For each of 14 crystals of space group R3m, the workflow calculated the density, shear modulus, maximum zone-centre phonon frequency without LO shift and elastic constant C33 with MACE-MPA-0, using MACE. The results are collected in the following table.

\begin{tabular}{lrrrr}
\hline
crystal & density (g/cm³) & shear modulus (GPa) & max. phonon at Γ, no LO shift (cm⁻¹) & C33 (GPa) \\
\hline
Ta2Nb2C3 & 11.14 & 77.89 & 680 & 451.59 \\
HfTi4Cr2N7 & 6.99 & 121.98 & 541 & 351.68 \\
Y2Sc2GaN5 & 5.45 & 97.58 & 593 & 351.25 \\
Mn3Ni2Pd2 & 9.13 & 74.65 & 247 & 310.33 \\
AlInHgO4 & 7.45 & 33.42 & 616 & 270.25 \\
Ti2Pt2SiGe & 9.25 & 57.37 & 292 & 259.65 \\
Zr2Fe2AsI & 7.97 & 59.65 & 246 & 218.77 \\
Mg3GaInO6 & 4.37 & 50.47 & 607 & 212.72 \\
Zn6CuO7 & 5.45 & 35.05 & 520 & 203.78 \\
Ti2CoCuSb2 & 7.29 & 56.48 & 238 & 200.68 \\
HfTiNb2Si4 & 6.37 & 64.07 & 354 & 175.75 \\
Ga7As3PN3 & 5.19 & 32.82 & 473 & 146.61 \\
Al5Sb2P3 & 3.27 & 31.97 & 426 & 135.41 \\
Mg2Zn2CdSe5 & 4.32 & 18.68 & 310 & 86.61 \\
\hline
\end{tabular}

The highest shear modulus in this set belongs to HfTi4Cr2N7 (121.98 GPa), and the lowest shear modulus belongs to Mg2Zn2CdSe5 (18.68 GPa). For most pairs of crystals in the table, the one whose shear modulus is higher also has the higher elastic constant C33. One exception is HfTiNb2Si4 compared with AlInHgO4. Although the shear modulus of HfTiNb2Si4 is higher, at 64.07 GPa against 33.42 GPa, its elastic constant C33 of 175.75 GPa is lower than the 270.25 GPa of AlInHgO4.